### Mean nearest-neighbour distance, work function, density of states near the Fermi level and maximum atomic spin moment across films that contain iron

Here are mean nearest-neighbour distance, work function, density of states near the Fermi level and maximum atomic spin moment for 8 films that contain iron. All values come from PBEsol calculations run in the unnamed code.

```
crystal	crystal structure	film	mean nearest-neighbour distance (Å)	work function (eV)	DOS within 0.2 eV of the Fermi level (states/eV per atom)	max. spin moment of an atom (μB)
LiFeO2(11-20)	R-3m	5.6 Å	1.9012	4.394	0.4	3.162
Mn5Fe3Os2B10(100)	–	7 Å, Os at the surface	1.9497	5.081	0.5	2.549
Al3Fe4(001)	–	10 Å, Al at the surface	2.4588	3.744	0.7	2.047
AlFe(110)	CsCl type	8.3 Å	2.4728	4.627	0.9	1.948
FeCo2Pt(110)	Pmmm	8.4 Å	2.4562	5.210	1.0	2.820
FeNi3(311)	Cu3Au type	5.3 Å	2.3845	4.646	1.1	3.053
Mn4Fe9Pd2(001)	–	13 Å, Pd at the surface	2.4141	4.656	1.2	2.776
FeCoNi(010)	Imm2	8.8 Å	2.4309	4.769	1.2	2.805
```

The maximum atomic spin moment runs from 1.948 μB for AlFe(110) up to 3.162 μB for LiFeO2(11-20). Mean nearest-neighbour distance and maximum atomic spin moment tend to move in opposite directions here: where the mean nearest-neighbour distance is larger, the maximum atomic spin moment is mostly smaller.

FeCo2Pt(110) and Mn5Fe3Os2B10(100) don't fit this. The mean nearest-neighbour distance of FeCo2Pt(110) is larger (2.4562 Å vs. 1.9497 Å), but its maximum atomic spin moment of 2.820 μB is larger than the 2.549 μB of Mn5Fe3Os2B10(100). The mean nearest-neighbour distance of Al3Fe4(001) (2.4588 Å) is almost that of FeCo2Pt(110) (2.4562 Å), while the maximum atomic spin moment is 2.047 μB for Al3Fe4(001) and 2.820 μB for FeCo2Pt(110).